For 11 crystals with the cubic perovskite structure, the table gives the elastic constant C44 and longitudinal speed of sound. These are calculated values, obtained with LDA in CP2K.

| crystal | C44 (GPa) | longitudinal speed of sound (km/s) |
|---|---|---|
| AlGaO3 | 71.56 | 7.497 |
| LaAlO3 | 177.30 | 7.890 |
| TlBiO3 | 49.39 | 4.366 |
| YTiO3 | 43.42 | 7.606 |
| KBiO3 | 51.47 | 5.364 |
| CsBiO3 | 58.74 | 4.776 |
| RbBiO3 | 57.49 | 5.091 |
| YAlO3 | 170.35 | 8.843 |
| AlInO3 | 109.52 | 7.150 |
| RbAsO3 | 136.30 | 6.968 |
| RbCdBr3 | 10.23 | 3.357 |

Crystals with a higher elastic constant C44 tend to have a higher longitudinal speed of sound as well, though the trend has exceptions. CsBiO3 runs against this trend. Its elastic constant C44 is higher than that of YTiO3 (58.74 GPa against 43.42 GPa), yet its longitudinal speed of sound is lower (4.776 km/s against 7.606 km/s). If you separate out the 4 crystals that contain aluminium, their mean elastic constant C44 comes to 132.18 GPa. The remaining crystals have a mean of 58.15 GPa.